For 17 crystals of space group Cm, the formation energy and shear modulus were calculated with PET-OMAD-S using UPET. The results are collected in the following table.

| crystal | formation energy (eV/atom) | shear modulus (GPa) |
|---|---|---|
| Ge7Sn3C2 | 0.43 | 34.70 |
| Si2Ge4SnPb | 0.12 | 28.80 |
| AlB4SbAs4 | 0.08 | 72.80 |
| AlIn5Sb4As2 | −0.11 | 21.09 |
| In4AsP3 | −0.20 | 29.85 |
| Be3Cd5Te8 | −0.32 | 18.71 |
| WMo2N3 | −0.55 | 205.12 |
| Mg2Zn2Te3S | −0.70 | 17.68 |
| NaSiGeN3 | −0.75 | 93.79 |
| Li2Ga2Se3S | −0.79 | 15.64 |
| TaNb3As2N2 | −0.81 | 130.92 |
| LiGaSeS | −0.85 | 15.91 |
| Y3Al2GaIn2N8 | −0.88 | 81.56 |
| HfWN2 | −0.98 | 168.83 |
| Mg4TeSe3 | −1.11 | 12.56 |
| Sc4Al2InN7 | −1.49 | 134.74 |
| YSc3InN5 | −1.56 | 119.41 |

For the crystals listed, the formation energy gives no reliable indication of the shear modulus. The mean formation energy is −0.07 eV/atom for the 3 crystals that contain germanium and −0.73 eV/atom for all other crystals in the table. It should be borne in mind that these calculations do not show whether every crystal listed can be made. Some are known only as hypothetical structures.